The calculations covered 10 films with (110) faces. They were done in PySCF with WC. The table records the band gap, ionisation energy and electron affinity for each. We did not relax the structures here. That had been done earlier with PBEsol.

```
crystal        crystal structure                     film  band gap (eV)  ionisation energy (eV)  electron affinity (eV)
CsCl(110)              CsCl type                   14.4 Å           4.58                     5.4                   0.832
Rb2IBr(110)               P4/mmm                   17.7 Å           4.03                     5.8                   1.727
CsKSe(110)          half-Heusler                   14.2 Å           1.67                     3.2                   1.545
SiGe(110)            zinc blende          7.9 Å, H-capped           1.14                     4.3                   3.135
CuCl(110)                      –   9 Å, Cl at the surface           1.14                     5.2                   4.072
Pb5TeSe4(110)               C2/m                    8.2 Å           0.87                     4.6                   3.766
Cu5I2Cl3(110)                  –    9 Å, I at the surface           0.82                     4.5                   3.644
AlCuTe2(110)               I-42d                    8.5 Å           0.78                     4.7                   3.893
HgS(110)                       –   12 Å, S at the surface           0.46                     5.5                   5.069
Hg3SeS2(110)                   –  12 Å, Se at the surface           0.35                     5.3                   4.909
```

The highest ionisation energy belonged to Rb2IBr(110). It came to 5.8 eV. The lowest belonged to CsKSe(110), at 3.2 eV. Ionisation energy and electron affinity showed no clear relation in this table. CsCl(110) and HgS(110) had nearly the same ionisation energy, 5.4 eV and 5.5 eV. Their electron affinity differed clearly: 0.832 eV against 5.069 eV.